## Films that contain indium: ionisation energy and minimum direct gap

This table gathers calculated ionisation energy and minimum direct gap for 6 films that contain indium. The calculations were done in PySCF with RPBE+D3(BJ). All structures used here had first been relaxed with PBEsol.

```json
[
  {"crystal": "Al3In2P5(100)", "crystal structure": "Imm2", "film": "4.0 Å", "ionisation energy (eV)": 5.8, "minimum direct gap (eV)": 2.21},
  {"crystal": "In2AsP(110)", "crystal structure": "–", "film": "9 Å, P at the surface", "ionisation energy (eV)": 5.2, "minimum direct gap (eV)": 0.99},
  {"crystal": "InAs(110)", "crystal structure": "–", "film": "9 Å, As at the surface", "ionisation energy (eV)": 4.8, "minimum direct gap (eV)": 0.95},
  {"crystal": "In2SbAs(110)", "crystal structure": "–", "film": "9 Å, Sb at the surface", "ionisation energy (eV)": 4.4, "minimum direct gap (eV)": 0.73},
  {"crystal": "AlInAs2(11-20)", "crystal structure": "R3m", "film": "6.2 Å", "ionisation energy (eV)": 5.0, "minimum direct gap (eV)": 0.59},
  {"crystal": "In2AsN(110)", "crystal structure": "–", "film": "9 Å, N at the surface", "ionisation energy (eV)": 4.7, "minimum direct gap (eV)": 0.18}
]
```

Al3In2P5(100) has the largest minimum direct gap here, 2.21 eV, while In2AsN(110) has the smallest minimum direct gap, 0.18 eV. As a rule of thumb for this table, the minimum direct gap is larger in crystals whose ionisation energy is higher. Not every pair fits. AlInAs2(11-20) has an ionisation energy of 5.0 eV and InAs(110) one of 4.8 eV, so the ionisation energy of AlInAs2(11-20) is higher, but the minimum direct gap of AlInAs2(11-20) is smaller: 0.59 eV, compared with 0.95 eV for InAs(110).